The following table contains calculated effective electron masses for 8 crystals of space group Cmcm. The calculations were done with PBE in CP2K. I derived the mean atomic mass from the chemical formula, not from the calculations.

\begin{tabular}{lrr}
\hline
crystal & electron mass (mₑ) & mean atomic mass (u) \\
\hline
MgGe2O5 & 0.26 & 31 \\
CsCu2I3 & 0.28 & 107 \\
CsCu2Br3 & 0.35 & 83 \\
MgHfO3 & 0.38 & 50 \\
CsCu2Cl3 & 0.45 & 61 \\
NaHO & 0.48 & 13 \\
LiZnF3 & 0.57 & 26 \\
LiClO4 & 0.93 & 18 \\
\hline
\end{tabular}

I obtain the largest effective electron mass for LiClO4, with 0.93 mₑ, and the smallest for MgGe2O5, with 0.26 mₑ. Crystals with a larger effective electron mass tend to have a lower mean atomic mass, although the trend is not without exceptions. The tendency does not hold for CsCu2Br3 and MgGe2O5. The effective electron mass of CsCu2Br3 is larger (0.35 mₑ, against 0.26 mₑ for MgGe2O5). Its mean atomic mass is higher (83 u, against 31 u). The effective electron mass falls steadily as one element is replaced by the next heavier member of its group (CsCu2Cl3 0.45 mₑ, CsCu2Br3 0.35 mₑ, CsCu2I3 0.28 mₑ).